Calculated minimum direct gaps for crystals of space group P6_3/mmc

In this example, VASP 6.6.1 and G0W0@PBEsol were used to calculate the minimum direct gaps for 9 crystals of space group P6_3/mmc, and the results are collected in the table below. Before these calculations, the crystal structures had been relaxed with PBE. Unlike the other columns, the mean atomic mass comes from the formula alone, not from the calculations.

| crystal | minimum direct gap (eV) | mean atomic mass (u) |
|---|---|---|
| Cs2Se | 3.152 | 115 |
| ScTlS2 | 2.922 | 78 |
| Li3Bi | 1.436 | 57 |
| InCuO2 | 1.637 | 53 |
| NaNbS2 | 1.774 | 45 |
| Li3Sb | 2.542 | 36 |
| NaBeAs | 2.155 | 36 |
| Li3As | 2.561 | 24 |
| Li3P | 2.926 | 13 |

Comparing mean atomic mass and minimum direct gap in this table, no clear relation between the two appears. A clear trend appears in Li3P 2.926 eV, Li3As 2.561 eV, Li3Sb 2.542 eV, Li3Bi 1.436 eV. Going down the group for the one element that changes, the minimum direct gap goes down at every step.